Ionisation energy and mean nearest-neighbour distance of films that contain iodine: calculated values

I calculated the ionisation energy and mean nearest-neighbour distance of 13 films that contain iodine with PBEsol, using VASP 6.6.1, and the values are collected below.

| crystal | crystal structure | film | ionisation energy (eV) | mean nearest-neighbour distance (Å) |
|---|---|---|---|---|
| LiIO3(10-10) | P6_3 | 18.7 Å | 6.46 | 1.86 |
| Li3ICl2(110) | I4/mmm | 11.0 Å | 6.30 | 2.51 |
| Cd2PI(11-20) | P3m1 | 6.5 Å | 5.41 | 2.56 |
| PtI2(110) | P2_1/c | 10.3 Å | 5.36 | 2.59 |
| CaI2(001) | Pnnm | 6.8 Å | 5.83 | 3.01 |
| Cs2TeI6(111) | Fm-3m | 6.7 Å | 5.78 | 3.15 |
| InI(010) | Cmcm | 6.2 Å | 4.66 | 3.18 |
| InTlI2(010) | – | 12 Å, Tl at the surface | 4.18 | 3.23 |
| RbKIBr(110) | P4/mmm | 10.4 Å | 5.76 | 3.42 |
| In2Tl3I5(110) | – | 15 Å, In at the surface | 5.04 | 3.47 |
| K2Tl3I5(110) | – | 15 Å, K at the surface | 4.91 | 3.56 |
| CsI(110) | rock salt | 13.5 Å | 5.14 | 3.75 |
| CsRb2I3(110) | – | 10 Å, Rb at the surface | 5.10 | 3.78 |

In general, where the ionisation energy is higher, the mean nearest-neighbour distance tends to be smaller. An exception to this tendency: CsI(110) has an ionisation energy of 5.14 eV, above the 4.66 eV of InI(010), but its mean nearest-neighbour distance (3.75 Å) is larger than that of InI(010) (3.18 Å).

The highest ionisation energy I found is that of LiIO3(10-10) (6.46 eV). The lowest ionisation energy is that of InTlI2(010) (4.18 eV). Averaged over the 3 crystals that contain indium, the ionisation energy is 4.63 eV, against 5.61 eV for the rest.